The table below lists surface energy, mean nearest-neighbour distance and work function for 11 films with (110) faces. All values were calculated with r2SCAN in the unnamed code.

| crystal | crystal structure | film | surface energy (J/m²) | mean nearest-neighbour distance (Å) | work function (eV) |
|---|---|---|---|---|---|
| TaNbRu2(110) | P4/mmm | 8.7 Å | 2.6 | 2.6367 | 4.689 |
| TiPtGe(110) | half-Heusler | 8.4 Å | 2.1 | 2.5099 | 4.291 |
| ScInPdPt(110) | F-43m | 4.6 Å | 1.2 | 2.6632 | 3.886 |
| Ca(110) | fcc | 5.9 Å | 0.6 | 3.7922 | 2.825 |
| Na2CdSi(110) | F-43m | 9.9 Å | 0.4 | 2.8027 | 2.646 |
| InAs(110) | rock salt | 4.0 Å | 0.5 | 2.6203 | 4.693 |
| TaC(110) | rock salt | 4.7 Å | 3.6 | 2.1749 | 4.136 |
| Al2CuIr(110) | Cmme | 6.5 Å | 1.8 | 2.5100 | 4.824 |
| FeCo(110) | CsCl type | 12.1 Å | 2.7 | 2.4271 | 4.933 |
| TiSiGe(110) | F222 | 6.3 Å | 1.6 | 2.4569 | 4.728 |
| Al2CoIr(110) | Heusler | 12.4 Å | 2.2 | 2.4827 | 4.997 |

TaC(110) has the highest surface energy in the table, at 3.6 J/m². Na2CdSi(110) has the lowest, at 0.4 J/m². Crystals with a larger mean nearest-neighbour distance mostly have a lower surface energy. It is a tendency, not a strict rule. Against this, TaNbRu2(110) has a larger mean nearest-neighbour distance than TiSiGe(110) (2.6367 Å against 2.4569 Å). Its surface energy, 2.6 J/m², is higher than that of TiSiGe(110), 1.6 J/m². ScInPdPt(110) and InAs(110) also go against the tendency. With 2.6632 Å against 2.6203 Å, ScInPdPt(110) has the larger mean nearest-neighbour distance. Its surface energy of 1.2 J/m² is still higher than the 0.5 J/m² of InAs(110). TaNbRu2(110) and InAs(110) have nearly the same mean nearest-neighbour distance, 2.6367 Å and 2.6203 Å. Their surface energy differs clearly, 2.6 J/m² against 0.5 J/m².